The table lists 14 films with (100) faces that contain tin with their ionisation energy, band gap and electron affinity. We calculated these values with r2SCAN, using VASP. The geometries come from an earlier relaxation with PBEsol.

```
crystal             crystal structure                     film  ionisation energy (eV)  band gap (eV)  electron affinity (eV)
Cs2SnBrCl5(100)                  I4mm                   11.1 Å                   7.328            2.9                     4.5
Zn2GeSn2O8(100)                  C2/m                   15.6 Å                   7.559            2.2                     5.3
GeSnO4(100)                   P-42_1m                    9.2 Å                   8.419            2.2                     6.2
Ca2SnO4(100)                     Pbam                    8.6 Å                   5.861            2.1                     3.7
SnO2(100)                           –   12 Å, O at the surface                   8.483            2.0                     6.5
Si3Sn(100)                       Pmma          5.9 Å, H-capped                   4.934            1.5                     3.5
SnPb2S3(100)                     Immm                    8.3 Å                   4.549            1.3                     3.3
SiGeSn(100)                      Ima2          8.2 Å, H-capped                   4.634            1.1                     3.5
Si3GeSn2(100)                    Imm2          8.2 Å, H-capped                   4.645            1.1                     3.5
Sn2SeS(100)                    Pmn2_1                    4.1 Å                   5.034            1.1                     3.9
Mg10Zn3Sn2O15(100)                  –  13 Å, Sn at the surface                   5.408            1.1                     4.3
Si3Ge2Sn(100)                    Imm2          8.0 Å, H-capped                   4.559            1.1                     3.5
SnPb2TeSe2(100)                  Imm2                    8.7 Å                   4.553            0.8                     3.8
Si3Sn2C(100)                     Imm2                   11.2 Å                   4.804            0.2                     4.6
```

We observe a positive trend between the ionisation energy and the band gap. Exceptions may occur. An exception appears for Si3Sn2C(100) and SnPb2S3(100). Their ionisation energies are 4.804 eV and 4.549 eV, so the ionisation energy of Si3Sn2C(100) is higher. Their band gaps are 0.2 eV and 1.3 eV, so the band gap of Si3Sn2C(100) is smaller. The trend likewise fails for SnO2(100) and Cs2SnBrCl5(100). With 8.483 eV against 7.328 eV, SnO2(100) has the higher ionisation energy. The band gap of SnO2(100) (2.0 eV) is still smaller than that of Cs2SnBrCl5(100) (2.9 eV).